For 17 point defects in crystals that contain sulfur I computed the substitution energy and maximum atomic spin moment with PBE in the unnamed plane-wave code. The table gives the results.

```
crystal,crystal structure,defect,substitution energy (eV),max. spin moment of an atom (μB)
FeCu2GeS4,I-42m,"Al-doped, cell of 32 atoms",-1.77,3.1
SnS2,Fd-3m,"Al-doped, cell of 24 atoms",-0.43,0.1
MgNi4S8,R-3m,"Sn-doped, cell of 26 atoms",0.20,1.1
Cd4SeS3,Pmm2,"Mn-doped, cell of 32 atoms",0.21,4.1
CuAsS,Pnma,"Co-doped, cell of 24 atoms",0.43,1.4
Pt4Se7S,–,"Fe-doped, sheet, cell of 24 atoms",0.86,1.8
PtSn2Se2S4,–,"P-doped, sheet, cell of 27 atoms",1.18,0.3
Hg3S2Cl2,I2_13,"As-doped, cell of 28 atoms",1.21,0.2
Ga2TeS2,I4_1md,"Pb-doped, cell of 30 atoms",1.50,0.2
SiS2,–,"Ga-doped, sheet, cell of 24 atoms",1.51,0.1
CsFeS2,Immm,"P-doped, cell of 32 atoms",1.61,2.7
Cr4AlCuS8,F-43m,"Cd-doped, cell of 28 atoms",1.63,2.7
VCu3S4,P-43m,"Mo-doped, cell of 32 atoms",2.00,0.4
MnS,I-4m2,"Bi-doped, cell of 32 atoms",2.14,3.8
Al2S3,Cc,"I-doped, cell of 30 atoms",2.41,0.2
MgZnCd2S2O2,Amm2,"P-doped, cell of 32 atoms",2.48,0.2
SnSO,P2_13,"N-doped, cell of 48 atoms",4.06,0.5
```

In this table I see no clear relation between the substitution energy and the maximum atomic spin moment. Taking the 3 crystals that contain tin separately, I get a mean maximum atomic spin moment of 0.3 μB. The other crystals average 1.6 μB. The defects are neutral, and their energies refer to atoms exchanged with the pure elements.